### Calculated minimum direct gaps of crystals that contain tin

The table gives minimum direct gaps for 12 crystals that contain tin, calculated with HSE06@PBE in GPAW. The structures used here were relaxed in advance at the LDA level. The column of mean atomic mass needs no calculation, only the formula.

| crystal | structure | minimum direct gap (eV) | mean atomic mass (u) |
|---|---|---|---|
| RbKSn2O3 | R-3m | 1.547 | 59 |
| Hf2AgIrSn2 | R3m | 1.712 | 149 |
| CaCdSn2O4 | Pm | 2.109 | 57 |
| WSnO5 | Pmn2_1 | 2.839 | 55 |
| HfSnO4 | Cmmm | 4.371 | 60 |
| SnO2 | P4_2/mnm | 3.005 | 50 |
| SrSnO3 | cubic perovskite | 4.431 | 51 |
| ZrSnPb2S2O4 | I4/m | 1.669 | 75 |
| ZnSnP2 | I-42d | 1.787 | 62 |
| SnO2 | rutile | 3.008 | 50 |
| Cs2SnPbI6 | P4/m | 0.953 | 135 |
| HfGeSn2O8 | Cmm2 | 3.844 | 51 |

As a rule, though with exceptions, a crystal with a higher mean atomic mass here has a smaller minimum direct gap. Not every pair follows the tendency. HfSnO4 has a higher mean atomic mass than WSnO5 (60 u and 55 u), but its minimum direct gap is larger (4.371 eV and 2.839 eV). The minimum direct gap ranges from 0.953 eV for Cs2SnPbI6 to 4.431 eV for SrSnO3. SrSnO3 and SnO2 (rutile) have nearly the same mean atomic mass (51 u and 50 u) but clearly different minimum direct gap: 4.431 eV against 3.008 eV. Among the crystals, the 9 that contain oxygen average 2.980 eV in minimum direct gap. The others average 1.484 eV.